Let us work through a set of 9 crystals that contain aluminium. Their mean nearest-neighbour distance, Fermi velocity and density were calculated with Quantum ESPRESSO at the PBE level and are listed below.

| crystal | structure | mean nearest-neighbour distance (Å) | mean Fermi velocity (×10⁵ m/s) | density (g/cm³) |
|---|---|---|---|---|
| AlSb | I4_1/amd | 2.890 | 10.3 | 5.30 |
| AlIn3 | P4/mmm | 3.166 | 9.8 | 6.20 |
| TaAlC2 | R-3m | 2.188 | 7.4 | 9.13 |
| Al2CuPt | P2/m | 2.632 | 7.3 | 9.03 |
| Al2CoCu | Heusler | 2.526 | 5.4 | 5.90 |
| TaAl2Ni | I-4m2 | 2.692 | 3.2 | 8.23 |
| AlWN2 | P3m1 | 1.908 | 2.4 | 8.78 |
| Zr2TiAl | Heusler | 2.960 | 2.1 | 5.35 |
| TiNbAlMo | F-43m | 2.776 | 2.1 | 6.65 |

Now compare mean nearest-neighbour distance with density. On the whole, the crystals with a larger mean nearest-neighbour distance are the ones whose density is lower. An exception appears with AlIn3 and AlSb. Although AlIn3 has the larger mean nearest-neighbour distance (3.166 Å against 2.890 Å), its density of 6.20 g/cm³ is higher than the 5.30 g/cm³ of AlSb. Here is one more exception to the tendency. Compare TaAl2Ni (mean nearest-neighbour distance: 2.692 Å, density: 8.23 g/cm³) with Al2CoCu (mean nearest-neighbour distance: 2.526 Å, density: 5.90 g/cm³). Of the two, TaAl2Ni has the larger mean nearest-neighbour distance, but its density is higher. Reading down the density column, TaAlC2 has the highest value at 9.13 g/cm³, and AlSb has the lowest at 5.30 g/cm³.